### Minimum direct gap and ionisation energy computed for a set of films that contain arsenic

Listed below are 15 films that contain arsenic with their minimum direct gap and ionisation energy, all calculated with HSE06 using VASP. The structures were not relaxed with the method used here but with PBE.

| crystal | crystal structure | film | minimum direct gap (eV) | ionisation energy (eV) |
|---|---|---|---|---|
| AlGa2As2N(010) | Imm2 | 7.7 Å | 0.9 | 4.9 |
| Al3Ga2As5(11-20) | R3m | 8.1 Å | 2.2 | 5.6 |
| Li2Zn2AsP(11-20) | R3m | 4.1 Å | 2.3 | 4.6 |
| LiCdAs(110) | half-Heusler | 11.2 Å | 1.0 | 4.6 |
| GaInAsP(11-20) | R3m | 4.1 Å | 2.6 | 5.8 |
| Ga4InAs5(100) | Imm2 | 8.3 Å | 1.7 | 5.4 |
| AlIn2AsP2(100) | Imm2 | 8.3 Å | 2.2 | 5.8 |
| Al3As2P(11-20) | P3m1 | 4.0 Å | 3.0 | 6.2 |
| Al2GaSbAs2(010) | Cm | 8.4 Å | 1.9 | 5.5 |
| Mg2Sn2As3P(11-20) | – | 9 Å, P at the surface | 1.2 | 5.6 |
| AlAs(11-20) | wurtzite | 4.0 Å | 2.9 | 6.2 |
| AlInSbAs(11-20) | R3m | 8.8 Å | 1.5 | 5.3 |
| Ga3SbAs2(11-20) | P3m1 | 8.4 Å | 1.6 | 5.2 |
| Al5SbAsP3(100) | – | 8 Å, Sb at the surface | 1.9 | 5.9 |
| InAs(110) | zinc blende | 8.8 Å | 1.4 | 5.3 |

The minimum direct gap and the ionisation energy tend to rise together across the table. Li2Zn2AsP(11-20) has a larger minimum direct gap than Mg2Sn2As3P(11-20), 2.3 eV against 1.2 eV. Its ionisation energy is nevertheless lower, 4.6 eV against 5.6 eV. For the 8 crystals that contain aluminium, the mean ionisation energy is 5.7 eV, against 5.2 eV for the rest.